# Calculated electron affinity, mean nearest-neighbour distance, surface energy and ionisation energy: films with (11-20) faces that contain carbon

This table covers 12 films with (11-20) faces that contain carbon. For each crystal it gives electron affinity, mean nearest-neighbour distance, surface energy and ionisation energy, as calculated with PBE in the unnamed plane-wave code.

```
crystal,crystal structure,film,electron affinity (eV),mean nearest-neighbour distance (Å),surface energy (J/m²),ionisation energy (eV)
K2PtC2(11-20),P-3m1,10.4 Å,1.632,2.047,0.3,2.291
Sc2SeC(11-20),R3m,5.7 Å,2.923,2.204,0.8,3.647
Al2TeC(11-20),R3m,7.2 Å,3.856,2.098,0.5,4.686
Si3PbC4(11-20),P3m1,8.1 Å,3.934,1.850,1.0,4.197
GePb3C2(11-20),P3m1,4.0 Å,4.140,2.321,0.5,4.638
Ge2Sn3C(11-20),P3m1,8.3 Å,4.156,2.431,0.5,4.287
Ge3C(11-20),P-6m2,9.1 Å,4.324,2.118,-0.2,4.341
SiGe6C(11-20),P3m1,7.7 Å,4.347,2.256,0.7,4.366
GeSn4C3(11-20),P3m1,9.4 Å,4.420,2.234,0.8,4.465
In2CS(11-20),R3m,11.5 Å,4.436,2.272,0.7,4.757
VSi3C4(11-20),P3m1,7.8 Å,4.454,1.847,2.3,4.507
HgSnCO(11-20),R3m,3.6 Å,4.504,2.095,0.5,5.246
```

The electron affinity is largest for HgSnCO(11-20) (4.504 eV). It is smallest for K2PtC2(11-20) (1.632 eV). A larger electron affinity mostly goes with a higher ionisation energy. This is a tendency, not a strict rule. One exception is Ge3C(11-20). Its electron affinity of 4.324 eV exceeds the 3.856 eV of Al2TeC(11-20). Its ionisation energy, 4.341 eV, is nevertheless lower than the 4.686 eV of Al2TeC(11-20).